How crystals of space group P6_3mc compare in minimum direct gap, lattice parameter a and lattice thermal conductivity at 300 K

For 6 crystals of space group P6_3mc, we calculated the minimum direct gap, lattice parameter a and lattice thermal conductivity at 300 K. The calculations used rev-vdW-DF2 and were carried out in VASP 6.6.1.

```
crystal,minimum direct gap (eV),a (Å),lattice thermal conductivity at 300 K (W/(m K))
LaTeCl,2.29,4.7702,2.77
BiTeCl,1.16,4.2661,2.35
SbTeCl,0.85,4.1565,2.25
BiSeCl,1.25,4.1107,2.67
BiSCl,1.63,4.0312,2.49
MoSeS,1.55,3.2337,39.84
```

At the top of the lattice thermal conductivity at 300 K scale sits MoSeS, with 39.84 W/(m K). At the bottom sits SbTeCl, with 2.25 W/(m K). Crystals with a higher lattice thermal conductivity at 300 K tend to have a larger minimum direct gap as well. The tendency does not hold for BiSeCl and BiSCl. Of the two, BiSeCl has the higher lattice thermal conductivity at 300 K, at 2.67 W/(m K) compared with 2.49 W/(m K). But its minimum direct gap of 1.25 eV is smaller than the 1.63 eV of BiSCl. Look at BiSCl 2.49 W/(m K), BiSeCl 2.67 W/(m K), BiTeCl 2.35 W/(m K). Here one element steps down its group of the periodic table, but the lattice thermal conductivity at 300 K does not change in a single direction.